We start with a table of 14 carbon vacancies. Its columns show the maximum shift of a host atom, outward shift of the neighbours and defect formation energy, each calculated with SevenNet 0.13.0 at the SevenNet-0 level.

| crystal | crystal structure | defect | max. shift of a host atom (Å) | mean outward shift of neighbours (Å) | defect formation energy (eV) |
|---|---|---|---|---|---|
| Si4SnC5 | R3m | C vacancy (site 5 of 5), cell of 39 atoms | 0.445 | 0.31 | 2.10 |
| Si3Ge2SnC2 | P3m1 | C vacancy (next to 3 Si and 1 Sn), cell of 31 atoms | 0.429 | 0.11 | -0.04 |
| SiC3 | P-4m2 | C vacancy (next to 2 C and 2 Si), +1% biaxial strain in the (001) plane, cell of 31 atoms | 0.407 | 0.19 | 0.90 |
| C | diamond | C vacancy, cell of 53 atoms | 0.233 | 0.23 | 5.39 |
| Al2CO | P-6m2 | C vacancy, cell of 31 atoms | 0.192 | 0.14 | 2.96 |
| TaNb3C4 | Pm-3m | C vacancy (next to 6 Nb), cell of 31 atoms | 0.112 | 0.11 | 0.11 |
| TaNbC2 | P4/mmm | C vacancy (next to 2 Nb and 4 Ta), cell of 31 atoms | 0.102 | 0.09 | 0.51 |
| HfTa3WC5 | R3m | C vacancy (site 4 of 5), cell of 29 atoms | 0.081 | 0.06 | -0.32 |
| Sc2CO | R-3m | C vacancy, cell of 27 atoms | 0.064 | 0.06 | 1.75 |
| TaC | I4/mmm | C vacancy, −1.6% biaxial strain in the (001) plane, cell of 31 atoms | 0.063 | 0.03 | 0.60 |
| Ta2NbC3 | P-3m1 | C vacancy (next to 6 Ta), cell of 23 atoms | 0.053 | 0.03 | 0.69 |
| Ti2GeC | P6_3/mmc | C vacancy, cell of 31 atoms | 0.048 | 0.05 | 2.80 |
| Hf2SnC | P6_3/mmc | C vacancy, cell of 31 atoms | 0.037 | 0.04 | 2.86 |
| SiC | zinc blende | C vacancy, cell of 31 atoms | 0.021 | 0.02 | 2.44 |

The largest outward shift of the neighbours in this table is that of the C vacancy in Si4SnC5, 0.31 Å, while the smallest is that of the C vacancy in SiC, 0.02 Å. The maximum shift of a host atom and the outward shift of the neighbours tend to rise together in this table, although not without exception. Compared with the C vacancy in C, the C vacancy in Si3Ge2SnC2 has the larger maximum shift of a host atom (0.429 Å against 0.233 Å), yet its outward shift of the neighbours of 0.11 Å is smaller than the 0.23 Å of the C vacancy in C.